### Results for point defects in crystals that contain vanadium: distance to the site's neighbours and change in volume per atom

The following table gives the distance to the site's neighbours and change in volume per atom of 9 point defects in crystals that contain vanadium, as calculated in GPAW with r2SCAN.

| crystal | crystal structure | defect | mean distance to neighbours (Å) | change in volume (%) |
|---|---|---|---|---|
| VN | NiAs type | 25% S | 2.3514 | 12.387 |
| TaVC | P-3m1 | Mo-doped, cell of 24 atoms | 2.1107 | 0.721 |
| ZrV2 | cubic Laves | Sc-doped, cell of 24 atoms | 3.1697 | 1.156 |
| VB2 | P6/mmm | C-doped, cell of 24 atoms | 1.6709 | -0.429 |
| V3Sn | Pm-3n | 25% Pb | 2.8108 | 0.898 |
| VCu3Se4 | P-43m | 6.25% As | 2.3674 | 0.081 |
| VWN2 | Pmm2 | 25% Sn | 2.2650 | 3.349 |
| TiVSi2 | Pmmm | 25% W | 2.7396 | 1.583 |
| VSi2 | P6_222 | 16.7% Ge | 2.6017 | 2.441 |

In this table, the distance to the site's neighbours and the change in volume per atom show no clear relation to each other. Two crystals with nearly equal distance to the site's neighbours are VN with 25% S (2.3514 Å) and VCu3Se4 with 6.25% As (2.3674 Å). Their change in volume per atom still differs clearly: 12.387 % for VN with 25% S, 0.081 % for VCu3Se4 with 6.25% As.